Calculated Drude plasma energy, density of states near the Fermi level and product of resistivity and mean free path for elemental crystals

For 11 elemental crystals I computed the Drude plasma energy, density of states near the Fermi level and product of resistivity and mean free path with PW91 in FLEUR, and the results are collected in the table below. The geometries used here come from an earlier relaxation with PBEsol.

| crystal | structure | Drude plasma energy (eV) | DOS within 0.2 eV of the Fermi level (states/eV per atom) | resistivity × mean free path (×10⁻¹⁶ Ω m²) |
|---|---|---|---|---|
| Rh | fcc | 10.2 | 1.286 | 3.199 |
| Pt | fcc | 8.9 | 1.783 | 3.483 |
| Nb | bcc | 9.4 | 1.504 | 3.835 |
| Pd | fcc | 7.4 | 2.115 | 4.160 |
| Al | fcc | 12.5 | 0.390 | 5.028 |
| Zr | fcc | 6.9 | 1.428 | 5.680 |
| Ag | fcc | 9.3 | 0.262 | 8.313 |
| Mg | hcp | 7.8 | 0.376 | 9.431 |
| Li | bcc | 6.7 | 0.479 | 9.443 |
| Zr | hcp | 4.2 | 1.009 | 12.486 |
| Sr | bcc | 2.6 | 1.128 | 30.367 |

On the whole, a higher Drude plasma energy goes along with a smaller product of resistivity and mean free path in this set. The trend breaks for Al relative to Pt, where a higher Drude plasma energy (12.5 eV rather than 8.9 eV) comes with a product of resistivity and mean free path that is larger, namely 5.028 ×10⁻¹⁶ Ω m² rather than 3.483 ×10⁻¹⁶ Ω m². Looking at the product of resistivity and mean free path, the extremes are Sr at 30.367 ×10⁻¹⁶ Ω m² and Rh at 3.199 ×10⁻¹⁶ Ω m². For the 6 crystals that have the fcc structure, the mean product of resistivity and mean free path is 4.977 ×10⁻¹⁶ Ω m². The rest of the table averages 13.112 ×10⁻¹⁶ Ω m².